Calculated densities for 10 crystals of space group P3m1 follow. Method: PBE, program: VASP 6.6.1. Atomic masses were taken from the formulas. They are not calculation output. PBE usually gives volumes slightly larger than measured, and so densities slightly too low.

| crystal | mean atomic mass (u) | density (g/cm³) |
|---|---|---|
| AlGa3Sb2As2 | 78.7 | 4.88 |
| Si6GeSn5 | 69.6 | 4.30 |
| AlInB2N4 | 27.4 | 4.83 |
| HfSn3O8 | 55.2 | 3.08 |
| Al2GePbC | 69.2 | 5.96 |
| Si11Ge | 31.8 | 2.55 |
| SiGe3Sn4 | 90.1 | 5.09 |
| CdPb2SeS2 | 111.7 | 7.18 |
| MgCuSe2 | 61.4 | 4.26 |
| InAgSeO | 79.4 | 6.15 |

Of all entries, CdPb2SeS2 shows the highest density (7.18 g/cm³) and Si11Ge the lowest (2.55 g/cm³). Density and mean atomic mass tend to rise together: where density is higher, mean atomic mass is usually higher. AlInB2N4 and HfSn3O8 break the pattern. Density: 4.83 g/cm³ for AlInB2N4, 3.08 g/cm³ for HfSn3O8. Mean atomic mass: 27.4 u for AlInB2N4, 55.2 u for HfSn3O8, so the mean atomic mass of AlInB2N4 is lower. Despite heavier atoms, HfSn3O8 is less dense than AlInB2N4. Its atoms take up more room, 29.778 Å³ per atom against 9.439 Å³. With density equal to mean atomic mass over volume per atom, that explains the difference. AlGa3Sb2As2 and AlInB2N4 have nearly the same density (4.88 g/cm³, 4.83 g/cm³) but clearly different mean atomic mass (78.7 u, 27.4 u).